# Calculated electron mean free path at 300 K, bulk modulus and basal-plane phonon-limited resistivity at 300 K for crystals of three elements

We calculate the electron mean free path at 300 K, bulk modulus and basal-plane phonon-limited resistivity at 300 K of 7 crystals of three elements with PBEsol, using the unnamed code, and collect the results below.

```
crystal  structure  electron mean free path at 300 K (nm)  bulk modulus (GPa)  basal-plane phonon-limited resistivity at 300 K (μΩ cm)
Al3NiCu       P3m1                                   30.4              130.00                                                        5
In2CuAg      P-3m1                                   10.4               76.69                                                        7
Nb2AlC    P6_3/mmc                                    8.9              186.93                                                       12
WSiGe         I4mm                                   28.7              210.75                                                       19
ZrHfC          R3m                                    7.2              136.84                                                       19
V2GaC         R-3m                                    6.5              182.52                                                       20
TaW2N3       P-62m                                    3.9              390.90                                                       21
```

At 390.90 GPa, the bulk modulus of TaW2N3 is the highest in the set. In2CuAg has the lowest, 76.69 GPa. In general, where the bulk modulus is higher, the basal-plane phonon-limited resistivity at 300 K is higher too. Compare Nb2AlC and ZrHfC. The bulk modulus of Nb2AlC is higher, 186.93 GPa against 136.84 GPa, yet its basal-plane phonon-limited resistivity at 300 K of 12 μΩ cm is lower than the 19 μΩ cm of ZrHfC.